The table below lists the work function and mean nearest-neighbour distance of 10 films with (110) faces, all calculated with vdW-DF-C09 in SIESTA.

| crystal | crystal structure | film | work function (eV) | mean nearest-neighbour distance (Å) |
|---|---|---|---|---|
| Li2CdAg(110) | – | 9 Å, Ag at the surface | 3.4 | 2.758 |
| LiBi(110) | P4/mmm | 16.5 Å | 3.7 | 3.112 |
| TiAlAg2(110) | – | 8 Å, Ti at the surface | 4.1 | 2.741 |
| MoSi2(110) | I4/mmm | 11.3 Å | 4.2 | 2.558 |
| TiNbAl2Ag4(110) | – | 8 Å, Nb at the surface | 4.3 | 2.716 |
| V4Co5Si6(110) | – | 9 Å, V at the surface | 4.3 | 2.297 |
| TiAl2Ag4W(110) | – | 8 Å, W at the surface | 4.4 | 2.687 |
| InNi2Sn(110) | Heusler | 6.7 Å | 4.4 | 2.653 |
| V(110) | bcc | 16.7 Å | 4.5 | 2.518 |
| CoSi2(110) | – | 9 Å, Si at the surface | 4.9 | 2.306 |

Looking at the mean nearest-neighbour distance, the two ends of the range are LiBi(110) at 3.112 Å and V4Co5Si6(110) at 2.297 Å. The data suggest that the mean nearest-neighbour distance tends to decrease as the work function increases, even if not every crystal follows this. One exception concerns TiAl2Ag4W(110) and MoSi2(110). The work function is larger for TiAl2Ag4W(110) (4.4 eV) than for MoSi2(110) (4.2 eV), while the mean nearest-neighbour distance of TiAl2Ag4W(110), at 2.687 Å, is larger than that of MoSi2(110), at 2.558 Å. A further exception is found with InNi2Sn(110) and V4Co5Si6(110). Here InNi2Sn(110) has the larger work function (4.4 eV against 4.3 eV), yet its mean nearest-neighbour distance is larger than that of V4Co5Si6(110) (2.653 Å against 2.297 Å).